# Computed Poisson's ratio, volume per atom and longitudinal speed of sound of crystals that contain titanium

The table below holds calculated values of Poisson's ratio, volume per atom and longitudinal speed of sound for 13 crystals that contain titanium. All of them come from PET-OMat-S runs in UPET 0.3.1.

```
crystal        structure  Poisson's ratio  volume per atom (Å³)  longitudinal speed of sound (km/s)
Zr2Ti2Si5Ge3          C2            0.213                16.219                               6.505
TiCrN2              Imma            0.263                 9.193                               8.071
TiCo4W              Pmma            0.268                12.097                               5.850
TiO2            P4_2/mnm            0.278                10.702                               9.286
TiInN2            P4/mmm            0.294                11.473                               6.724
TiSiC2                Pm            0.334                11.887                               8.681
TiAlNi2          Heusler            0.334                12.748                               6.256
Ti3AlCu2          P4/mmm            0.335                14.981                               5.633
Ti2SiGe             C2/m            0.339                15.490                               5.839
Ti2Al2CoNiRh2       Cmmm            0.342                13.586                               5.876
Ti2W5               C2/m            0.346                16.172                               4.665
TiAlCu6             Pmm2            0.347                12.622                               5.179
TiVW                Imma            0.385                16.106                               4.825
```

In most pairs of crystals, the one with the higher Poisson's ratio has the lower longitudinal speed of sound. TiSiC2 breaks the pattern relative to TiCo4W. Its Poisson's ratio is higher (0.334 against 0.268), and still its longitudinal speed of sound is higher (8.681 km/s against 5.850 km/s). Likewise, TiO2 shows a higher Poisson's ratio than Zr2Ti2Si5Ge3 (0.278 versus 0.213) and still has a longitudinal speed of sound (9.286 km/s) that is higher than that of Zr2Ti2Si5Ge3 (6.505 km/s). The Poisson's ratio barely separates TiSiC2 (0.334) from Ti2SiGe (0.339), while the longitudinal speed of sound does: 8.681 km/s against 5.839 km/s.